**Table of mean nearest-neighbour distance and density of states near the Fermi level for crystals of space group I4/mmm that contain tin**

The mean nearest-neighbour distance and density of states near the Fermi level given here for 8 crystals of space group I4/mmm that contain tin were calculated, with LDA as the method and SIESTA as the code. The mean atomic mass is listed for reference and follows from the formula, not from any calculation.

\begin{tabular}{lrrr}
\hline
crystal & mean nearest-neighbour distance (Å) & mean atomic mass (u) & DOS within 0.2 eV of the Fermi level (states/eV per atom) \\
\hline
SnH2 & 2.2710 & 40.2 & 0.2 \\
V2Sn & 2.5998 & 73.5 & 0.6 \\
Ba3SnO4 & 2.3684 & 74.3 & 0.2 \\
AlSn2 & 3.0111 & 88.1 & 0.5 \\
CoNi2Sn6 & 2.6463 & 98.7 & 0.4 \\
NiAuSn & 2.6373 & 124.8 & 0.7 \\
CuAuSn & 2.6458 & 126.4 & 0.3 \\
InAuSn & 2.8431 & 143.5 & 0.4 \\
\hline
\end{tabular}

Of all entries, AlSn2 has the largest mean nearest-neighbour distance (3.0111 Å), while SnH2 has the smallest (2.2710 Å). As a rule, the mean atomic mass tends to be higher where the mean nearest-neighbour distance is larger. An example that does not fit is AlSn2, whose mean nearest-neighbour distance (3.0111 Å) is larger than that of CuAuSn (2.6458 Å), although its mean atomic mass (88.1 u) is lower than that of CuAuSn (126.4 u).